**Computed change in volume per atom and distance to the site's neighbours for a set of aluminium-doped crystals that contain phosphorus**

For 13 aluminium-doped crystals that contain phosphorus I computed the change in volume per atom and distance to the site's neighbours with PET-MAD-S 1.6 in UPET. The table gives the results.

| crystal | crystal structure | defect | change in volume (%) | mean distance to neighbours (Å) |
|---|---|---|---|---|
| Ga4In2As3P3 | P1 | Al-doped, cell of 36 atoms | -1.204 | 2.44 |
| Ga6AsP5 | Pm | Al-doped, cell of 24 atoms | 0.124 | 2.38 |
| ZnSnAsP | Pmm2 | Al-doped, cell of 32 atoms | 0.479 | 2.44 |
| Li4Zn4As3P | P-43m | Al-doped, cell of 24 atoms | 0.698 | 2.51 |
| ZnGeAsP | R3m | Al-doped, cell of 28 atoms | 0.707 | 2.40 |
| Nb2Cd3P4 | P-43m | Al-doped, cell of 36 atoms | -0.981 | 2.40 |
| B3PN2 | Cm | Al-doped, cell of 36 atoms | 3.836 | 1.74 |
| Mg2CdAsP | P3m1 | Al-doped, cell of 30 atoms | -0.827 | 2.47 |
| Mg3AsP | Pmm2 | Al-doped, cell of 30 atoms | -0.725 | 2.50 |
| Ga2AsP | Cm | Al-doped, +2% biaxial strain in the (010) plane, cell of 32 atoms | 0.021 | 2.43 |
| LiNi2P2 | I4/mmm | Al-doped, cell of 25 atoms | 0.358 | 2.89 |
| Mg2SnPCl3 | P4/mmm | Al-doped, cell of 28 atoms | -3.273 | 2.50 |
| Li4Zn4AsP3 | P-43m | Al-doped, cell of 24 atoms | 0.431 | 2.76 |

- The largest change in volume per atom I found is that of Al-doped B3PN2 (3.836 %). The smallest change in volume per atom is that of Al-doped Mg2SnPCl3 (-3.273 %).
- Knowing the change in volume per atom of a crystal here says little about its distance to the site's neighbours.
- The 3 crystals that contain magnesium have a mean change in volume per atom of -1.608 %, the others one of 0.447 %.